The table lists maximum atomic spin moment and band gap on the k-point mesh for 10 crystals of four elements, calculated with r2SCAN in VASP 6.6.1. All crystal structures had first been relaxed with PBE+U. A gap below 0.1 eV counts as zero. Unlike the other columns, mean atomic mass is taken from the formula rather than calculated.

| crystal | structure | mean atomic mass (u) | max. spin moment of an atom (μB) | gap on the k-point mesh (eV) |
|---|---|---|---|---|
| Hf2NiAgF11 | C2/m | 48.83 | 1.8 | 1.97 |
| Ta2MnFe2O8 | C2/c | 50.50 | 4.5 | 0.88 |
| Mn2Si2Pb2O9 | C222_1 | 48.30 | 3.7 | 0.75 |
| CsVSe2O6 | Cc | 43.78 | 1.9 | 0.70 |
| CrFeAsO5 | C2/c | 32.84 | 3.7 | 0.45 |
| K2Zn4Co2O7 | Pnnm | 37.97 | 2.6 | 0.32 |
| V8MnHg3O16 | Pm | 47.15 | 4.5 | 0.23 |
| VMn3Ga2O8 | C2/m | 34.51 | 4.4 | 0.00 |
| SrMn4Cu3O12 | Im-3 | 34.50 | 3.4 | 0.00 |
| Mn2NiCu3O6 | C2/m | 37.93 | 3.6 | 0.00 |

Sorting by maximum atomic spin moment leaves the band gap on the k-point mesh without a clear pattern. Averaged over the 6 crystals that contain manganese, the maximum atomic spin moment is 4.0 μB. Over the remaining crystals it is 2.5 μB.